Data on maximum gap near the Fermi level and defect formation energy for point defects in crystals that contain selenium

Listed below are 8 point defects in crystals that contain selenium with their maximum gap near the Fermi level and defect formation energy, all calculated with PBEsol in GPAW.

```
crystal	crystal structure	defect	max. gap near the Fermi level (eV)	defect formation energy (eV)
ZnTl2GeSe4	I-42m	Zn vacancy, cell of 31 atoms	0.23	2.5
Zn2TeSe	P3m1	Zn-on-Te antisite, cell of 36 atoms	0.30	3.2
BiSb3Te3Se3	–	Se vacancy (next to 1 Bi and 5 Sb), sheet, cell of 19 atoms	0.42	1.8
Cd2TeSe	R3m	Te-on-Cd antisite (next to 3 Se and 1 Te), cell of 28 atoms	0.48	2.3
Cd2SeS	P3m1	Cd vacancy (site 2 of 6), cell of 35 atoms	0.67	3.7
CdPbSe2	R-3m	Pb vacancy, cell of 27 atoms	0.72	1.7
LaLuSc2Se6	P3m1	La-on-Sc antisite (site 1 of 2), cell of 30 atoms	0.78	-0.9
MgZn4SeS4	R3m	Zn vacancy (site 1 of 4), cell of 29 atoms	1.59	3.4
```

The Zn vacancy in MgZn4SeS4 has the largest maximum gap near the Fermi level in the table, at 1.59 eV, and the Zn vacancy in ZnTl2GeSe4 the smallest, at 0.23 eV. In this set, knowing the maximum gap near the Fermi level of a crystal says little about its defect formation energy. Splitting the table, the 3 crystals that contain tellurium average 0.40 eV in maximum gap near the Fermi level, while the others average 0.80 eV.